Listed below are minimum direct gap and ionisation energy for 11 films that contain tellurium. None of the values is measured, since all come from PBE calculations in GPAW with local orbitals.

```
crystal          crystal structure                     film  minimum direct gap (eV)  ionisation energy (eV)
TeO2(010)               P2_12_12_1                   10.2 Å                    2.892                   5.228
ZnTe(110)              zinc blende                    4.4 Å                    2.556                   5.350
MgTe(110)              zinc blende                   11.5 Å                    2.426                   5.829
Zn4Te2SeS(010)                  Cm                    8.3 Å                    1.929                   5.518
GaAuTeS(11-20)                 R3m                    4.3 Å                    1.849                   5.322
AgSbTeSe(11-20)               P3m1                    4.2 Å                    1.731                   4.993
Cd3Te2Se(11-20)               P3m1                    6.9 Å                    1.484                   5.385
Ga4TeSe5(010)                    –  12 Å, Te at the surface                    1.221                   4.946
As2Te2S(010)                  C2/m                    7.7 Å                    0.786                   4.904
SnPbTeS(010)                    Cm                    6.6 Å                    0.743                   4.301
SnPb3Te3Se(110)             P4/mmm                   12.9 Å                    0.650                   4.174
```

- The data show a tendency for the ionisation energy and the minimum direct gap to move together. A crystal with a higher ionisation energy mostly has a larger minimum direct gap.
- Zn4Te2SeS(010) runs against this tendency when compared with TeO2(010). Its ionisation energy is higher, with 5.518 eV as opposed to 5.228 eV. Its minimum direct gap, however, is smaller, with 1.929 eV as opposed to 2.892 eV.
- At 5.829 eV, the ionisation energy of MgTe(110) is the highest in the set. At 4.174 eV, that of SnPb3Te3Se(110) is the lowest.